For 9 point defects in crystals that contain silicon, the defect formation energy and maximum shift of a host atom were calculated at the PET-OMat-S level using UPET. The results are collected in the following table.

```
crystal   crystal structure                                                             defect  defect formation energy (eV)  max. shift of a host atom (Å)
CoNiSi4                Imma                  Co-on-Ni antisite (site 1 of 2), cell of 24 atoms                          -0.2                           0.02
CoNi3Si8              Pm-3m                                  Co interstitial, cell of 25 atoms                          -0.1                           2.65
NiIrSi2                Pmm2  Ni-on-Si antisite (next to 2 Ir, 4 Ni and 6 Si), cell of 32 atoms                           0.9                           0.16
Si5Sn                  P31m                                   H interstitial, cell of 37 atoms                           1.0                           0.45
Si3GeC2                P3m1                                  Si interstitial, cell of 25 atoms                           2.1                           2.30
Si3Ge4Sn              I-42m                                  Ge interstitial, cell of 33 atoms                           3.1                           0.19
Si                     Cmcm                         Si vacancy (site 1 of 3), cell of 35 atoms                           3.3                           0.37
ZrTa2Si6               C222                                       Zr vacancy, cell of 35 atoms                           3.8                           0.15
SiC                  P6_3mc                                  Si interstitial, cell of 49 atoms                           8.6                           0.19
```

At one end of the defect formation energy range stands the Si interstitial in SiC with 8.6 eV. At the other end stands the Co-on-Ni antisite in CoNiSi4 with -0.2 eV. Within this set, the maximum shift of a host atom does not follow the defect formation energy in any clear way. Averaged over the 3 crystals that contain nickel, the defect formation energy is 0.2 eV, compared with 3.6 eV for the remaining crystals.